Here are 7 crystals that contain fluorine, each with its formation energy, maximum zone-centre phonon frequency without LO shift, density and volume per atom. The numbers come from calculations with PET-MAD-S 1.6, run in UPET 0.3.1.

| crystal | formation energy (eV/atom) | max. phonon at Γ, no LO shift (cm⁻¹) | density (g/cm³) | volume per atom (Å³) |
|---|---|---|---|---|
| KClF4 (I4/mcm) | −1.55 | 499 | 2.490 | 16.7 |
| Ca2AsF (P-3m1) | −2.04 | 254 | 3.034 | 23.8 |
| BaTiF6 (P2/m) | −3.49 | 544 | 4.076 | 15.2 |
| Y4N3F3 (C2) | −2.76 | 604 | 4.757 | 15.9 |
| SnPbBr2F2 (P4mm) | −1.80 | 267 | 6.575 | 22.0 |
| ScHfN2F (P-6m2) | −1.92 | 785 | 6.887 | 13.0 |
| CuBiNF (P3m1) | −0.25 | 626 | 7.475 | 17.0 |

CuBiNF has the highest density in the table. The lowest belongs to KClF4. The density and the maximum zone-centre phonon frequency without LO shift mostly move together. A higher density usually comes with a higher maximum zone-centre phonon frequency without LO shift. Compare SnPbBr2F2 with BaTiF6. The density is 6.575 g/cm³ for SnPbBr2F2 and 4.076 g/cm³ for BaTiF6. The maximum zone-centre phonon frequency without LO shift is 267 cm⁻¹ for SnPbBr2F2 and 544 cm⁻¹ for BaTiF6. So SnPbBr2F2 has the higher density but the lower maximum zone-centre phonon frequency without LO shift. The 3 crystals that contain nitrogen have a mean density of 6.373 g/cm³. The others average 4.044 g/cm³.

Computing a crystal's properties does not show that it can be made. Several of these crystals exist only on paper.